Point defects in crystals that contain lutetium: defect formation energy and maximum shift of a host atom

For each of 12 point defects in crystals that contain lutetium, the table gives defect formation energy and maximum shift of a host atom. The values come from calculations with PET-MAD-S 1.6, carried out in UPET.

```
crystal      crystal structure                                             defect  defect formation energy (eV)  max. shift of a host atom (Å)
LuPtBi            half-Heusler                Bi-on-Pt antisite, cell of 24 atoms                          4.97                           0.23
Lu2YN3                    Immm                 Y-on-Lu antisite, cell of 30 atoms                          0.30                           0.03
LuYSe2F2                  R-3m                       Lu vacancy, cell of 23 atoms                          8.47                           0.08
LaLu2Ga4In5               Pmm2  La-on-In antisite (site 5 of 5), cell of 24 atoms                          0.58                           0.82
LuH2                  fluorite                   C interstitial, cell of 25 atoms                          1.03                           0.17
LuMg                 CsCl type                       Lu vacancy, cell of 31 atoms                          1.43                           0.22
ThLuAl6                  P-6m2        Al vacancy (12-fold site), cell of 23 atoms                          1.40                           0.08
LuRu2Si2                I4/mmm                Lu-on-Ru antisite, cell of 25 atoms                          2.55                           0.27
LuNi2B2C                I4/mmm                   C interstitial, cell of 31 atoms                          2.11                           0.13
LuMgGa3In3               P-4m2                Mg-on-Lu antisite, cell of 32 atoms                          1.52                           0.04
Lu2CdS4                 spinel                 S-on-Cd antisite, cell of 28 atoms                          3.63                           0.27
LuInAu2                Heusler                       Lu vacancy, cell of 31 atoms                          2.74                           0.32
```

The defect formation energy is highest for the Lu vacancy in LuYSe2F2 (8.47 eV) and lowest for the Y-on-Lu antisite in Lu2YN3 (0.30 eV). In this set, the defect formation energy shows no clear dependence on the maximum shift of a host atom.